The entropy at 298 K and density of 6 crystals that contain lead were calculated with LDA. The program was VASP 6.6.1. The results are in the table. The mean atomic mass needs no calculation of the crystal. The formula is enough.

| crystal | entropy at 298 K (J/(K·mol of atoms)) | density (g/cm³) | mean atomic mass (u) |
|---|---|---|---|
| PbTe (rock salt) | 53.22 | 8.50 | 167 |
| Pb4TeSe3 (Pm-3m) | 51.06 | 8.56 | 149 |
| PbSe (rock salt) | 49.15 | 8.59 | 143 |
| Pt3Pb (Cu3Au type) | 46.13 | 19.84 | 198 |
| Pd3Pb (Cu3Au type) | 40.24 | 13.60 | 132 |
| Li2MgPb (Heusler) | 32.22 | 5.49 | 61 |

Crystals with a higher mean atomic mass mostly have a higher entropy at 298 K as well. Not every pair follows the trend. Take Pt3Pb and Pb4TeSe3, with a mean atomic mass of 198 u and 149 u. The entropy at 298 K values are 46.13 J/(K·mol of atoms) and 51.06 J/(K·mol of atoms). So the entropy at 298 K of Pt3Pb is lower, against the trend. PbTe has the highest entropy at 298 K in the table, 53.22 J/(K·mol of atoms). The lowest entropy at 298 K belongs to Li2MgPb, with 32.22 J/(K·mol of atoms).